**Computed work function, surface energy and mean nearest-neighbour distance for films with (110) faces that contain copper**

The table lists the calculated work function, surface energy and mean nearest-neighbour distance of 7 films with (110) faces that contain copper. All values were obtained with PBEsol in GPAW 26.7.0.

| crystal | crystal structure | film | work function (eV) | surface energy (J/m²) | mean nearest-neighbour distance (Å) |
|---|---|---|---|---|---|
| NiCu3(110) | Pmmm | 4.1 Å | 5.1 | 1.79 | 2.435 |
| CuAu(110) | P4/mmm | 8.0 Å | 5.0 | 1.40 | 2.653 |
| AlNi2Cu(110) | Pmm2 | 4.2 Å | 4.9 | 1.69 | 2.425 |
| Al2NiCu(110) | P4/mmm | 6.1 Å | 4.7 | 1.51 | 2.468 |
| AlGaCu(110) | half-Heusler | 12.2 Å | 4.5 | 1.26 | 2.483 |
| In6CuAg(110) | C2/m | 3.9 Å | 4.2 | 0.59 | 2.659 |
| LiBeCuIr(110) | F-43m | 3.9 Å | 3.9 | 1.38 | 2.369 |

The highest surface energy in the table is found for NiCu3(110), at 1.79 J/m², and the lowest for In6CuAg(110), at 0.59 J/m². In general, a larger work function is accompanied by a higher surface energy. This trend is not followed by CuAu(110) and AlNi2Cu(110). For CuAu(110), the work function is 5.0 eV and the surface energy is 1.40 J/m², while for AlNi2Cu(110) they are 4.9 eV and 1.69 J/m². Thus the work function of CuAu(110) is larger, but its surface energy is lower. The 3 crystals that contain nickel have a mean surface energy of 1.66 J/m², whereas the mean for the remaining crystals is 1.16 J/m².